Using HSE06+D3 in VASP, I worked out the bulk modulus and volume per atom for 6 crystals that contain oxygen, and these calculated values make up the table below.

\begin{tabular}{lrr}
\hline
crystal & bulk modulus (GPa) & volume per atom (Å³) \\
\hline
TeCO (R3m) & 4 & 30.2 \\
CSO (R3m) & 5 & 22.9 \\
SeCO (R3m) & 4 & 25.6 \\
CO2 (P4\_2/mnm) & 6 & 15.2 \\
CO2 (Pnma) & 7 & 15.3 \\
ZrMo2O8 (P-3m1) & 34 & 16.4 \\
\hline
\end{tabular}

Broadly speaking, the volume per atom falls as the bulk modulus rises, though there are some exceptions. ZrMo2O8 and CO2 (P4_2/mnm) are a case where the tendency fails, since ZrMo2O8 has the higher bulk modulus (34 GPa compared with 6 GPa) but a volume per atom that is larger (16.4 Å³ compared with 15.2 Å³).